Listed below are the density of states near the Fermi level, density and mean nearest-neighbour distance of 18 crystals of four elements, as calculated with PBEsol using VASP. Mean atomic masses were obtained from the chemical formulas rather than from the calculations.

```
crystal      structure  DOS within 0.2 eV of the Fermi level (states/eV per atom)  density (g/cm³)  mean nearest-neighbour distance (Å)  mean atomic mass (u)
LiAgB2C2         P-3m1                                                       0.04              5.2                               1.8993                    27
La2ScTiO6       P4/mmm                                                       0.40              6.2                               2.1319                    47
K2PbBrF6         Fm-3m                                                       0.79              3.6                               2.4180                    48
GaBSbP3           P3m1                                                       0.31              4.2                               2.1994                    49
VSn2SbO6          Pmm2                                                       0.25              5.9                               1.9774                    51
AlSbP2Br2         P2/m                                                       0.24              4.4                               2.4633                    62
ZrV2IrSi4           Pm                                                       0.57              7.3                               2.4568                    62
Sr2HfMoN4         C2/m                                                       0.45              8.0                               2.2612                    63
TiTaWSi6            P2                                                       0.35              7.8                               2.5282                    65
Zn5TeSe2S2        I4mm                                                       0.14              5.8                               2.4212                    68
CoNiPd2Ge4          Pm                                                       0.31              9.0                               2.3814                    78
CoIrAsP           Pmm2                                                       0.59             10.6                               2.3504                    89
Cu5AgPtIr         Pmm2                                                       0.47             13.1                               2.5182                   102
BaCd2SbP          P3m1                                                       0.04              6.0                               2.8508                   103
SrCdFeBi        I4/mmm                                                       1.10              7.5                               2.9335                   116
GeBi2Te2Se2       R-3m                                                       0.41              7.8                               2.8962                   129
Be2GeSnBi4         I-4                                                       0.08              7.5                               2.5845                   131
HfTaW2Mo2         Imm2                                                       0.52             14.7                               2.7783                   153
```

The mean nearest-neighbour distance is largest for SrCdFeBi (2.9335 Å) and smallest for LiAgB2C2 (1.8993 Å). In general, a larger mean nearest-neighbour distance is accompanied by a higher mean atomic mass.

One deviation from the trend is found when AlSbP2Br2 is compared with CoIrAsP: with a larger mean nearest-neighbour distance (2.4633 Å against 2.3504 Å), AlSbP2Br2 nevertheless has a mean atomic mass that is lower (62 u against 89 u). An additional case in which the trend is not obeyed is given by K2PbBrF6 and Sr2HfMoN4. Of the two, the larger mean nearest-neighbour distance is found for K2PbBrF6, at 2.4180 Å versus 2.2612 Å, while the mean atomic mass of K2PbBrF6 is lower, at 48 u versus 63 u.